Calculations with PBEsol, performed in VASP, provide the gap between filled and empty levels and distance to the site's neighbours of the 6 manganese-doped crystals that contain tellurium shown below.

| crystal | crystal structure | defect | gap between filled and empty levels (eV) | mean distance to neighbours (Å) |
|---|---|---|---|---|
| BiSbTe3 | – | Mn-doped, sheet, cell of 20 atoms | 0.000 | 2.7918 |
| ZnCd2Te3 | I-4m2 | Mn-doped, cell of 30 atoms | 0.707 | 2.6942 |
| CdTe | zinc blende | Mn-doped, cell of 32 atoms | 0.576 | 2.6878 |
| ZnTe | wurtzite | Mn-doped, cell of 36 atoms | 1.086 | 2.6625 |
| Zn2HgTe2Se | P3m1 | Mn-doped, cell of 24 atoms | 0.000 | 2.6112 |
| Li2Cr3TeO8 | R-3m | Mn-doped, cell of 28 atoms | 0.000 | 2.0297 |

The distance to the site's neighbours and the gap between filled and empty levels of these crystals show no evident connection.